### Crystals of two elements, with calculated densities of states near the Fermi level

VASP was used to calculate the densities of states near the Fermi level of 9 crystals of two elements with TM, and the results were entered in the table. The geometries used here came from an earlier relaxation with r2SCAN+D3(BJ). Unlike the other columns, the mean atomic mass was derived from the formula rather than calculated.

\begin{tabular}{lrrr}
\hline
crystal & structure & mean atomic mass (u) & DOS within 0.2 eV of the Fermi level (states/eV per atom) \\
\hline
SnTe2 & R-3m & 125 & 0.59 \\
TaS2 & R-3m & 82 & 0.52 \\
TiSe2 & P6\_3/mmc & 69 & 0.35 \\
Bi3Se4 & R-3m & 135 & 0.38 \\
V2Se & P4/nmm & 60 & 0.84 \\
TiSe2 & CdI2 type & 69 & 0.28 \\
TaS2 & P6\_3/mmc & 82 & 0.77 \\
In2Te3 & R-3m & 122 & 0.26 \\
TiSe2 & P6\_3mc & 69 & 0.30 \\
\hline
\end{tabular}

Between the density of states near the Fermi level and the mean atomic mass, the table revealed no consistent tendency. The 3 crystals that contain titanium had a mean density of states near the Fermi level of 0.31 states/eV per atom, the others a mean of 0.56 states/eV per atom.